Using SIESTA, the ionisation energy, band gap and electron affinity of 7 films that contain tellurium were calculated with PW91. The results are tabulated below. The calculations were performed on structures relaxed in advance with PBE.

| crystal | crystal structure | film | ionisation energy (eV) | band gap (eV) | electron affinity (eV) |
|---|---|---|---|---|---|
| SrCaTeS(11-20) | R3m | 4.4 Å | 4.522 | 2.9 | 1.6 |
| Cd5Te2Se2S(11-20) | R3m | 6.7 Å | 5.577 | 1.6 | 4.0 |
| CdTe(10-10) | wurtzite | 12.1 Å | 5.282 | 1.3 | 4.0 |
| Sn4PbTe2S3(11-20) | R3m | 4.3 Å | 4.642 | 1.3 | 3.4 |
| CsKTe3(110) | Cmc2_1 | 6.9 Å | 4.169 | 1.1 | 3.1 |
| Ge2SnTe2Se(010) | Cm | 4.2 Å | 4.648 | 0.8 | 3.9 |
| GaTlTeSe(100) | P4/mbm | 12.7 Å | 5.436 | 0.7 | 4.8 |

At the top of the range in electron affinity stands GaTlTeSe(100) with 4.8 eV. At the bottom stands SrCaTeS(11-20) with 1.6 eV. Crystals with a larger electron affinity mostly have a higher ionisation energy as well. Not all crystals follow this pattern. For CsKTe3(110), the electron affinity is 3.1 eV and thus larger than the 1.6 eV of SrCaTeS(11-20), while the ionisation energy of CsKTe3(110) (4.169 eV) is lower than that of SrCaTeS(11-20) (4.522 eV). Averaged over the 3 crystals that contain selenium, the electron affinity is 4.2 eV. The remaining crystals average 3.0 eV.